### Band gap and effective electron mass across crystals that contain sulfur

For 6 crystals that contain sulfur, we calculated the band gap and effective electron mass with PBE+D3, using SIESTA 5.4.2, and collect the results here. The structures had been relaxed beforehand with PBE.

| crystal | band gap (eV) | electron mass (mₑ) |
|---|---|---|
| Mg3B2S6 (Pnnm) | 1.737 | 0.70 |
| AlGaIn2S6 (Cm) | 1.159 | 0.17 |
| Zn6Cd2Te2SeS5 (Cmm2) | 1.030 | 0.12 |
| ZnCdHgS3 (Cm) | 0.800 | 0.10 |
| Cd3TeSeS (Imm2) | 0.587 | 0.07 |
| ZnSiS3 (R3c) | 0.425 | 0.16 |

The largest effective electron mass in the table belongs to Mg3B2S6 (0.70 mₑ), the smallest to Cd3TeSeS (0.07 mₑ). Crystals with a larger band gap tend to have a larger effective electron mass as well. ZnCdHgS3 runs against this trend: its band gap is larger than that of ZnSiS3 (0.800 eV against 0.425 eV), yet its effective electron mass, at 0.10 mₑ, is smaller than the 0.16 mₑ of ZnSiS3. For the 3 crystals that contain cadmium, the mean effective electron mass is 0.10 mₑ, compared with 0.34 mₑ for all other entries.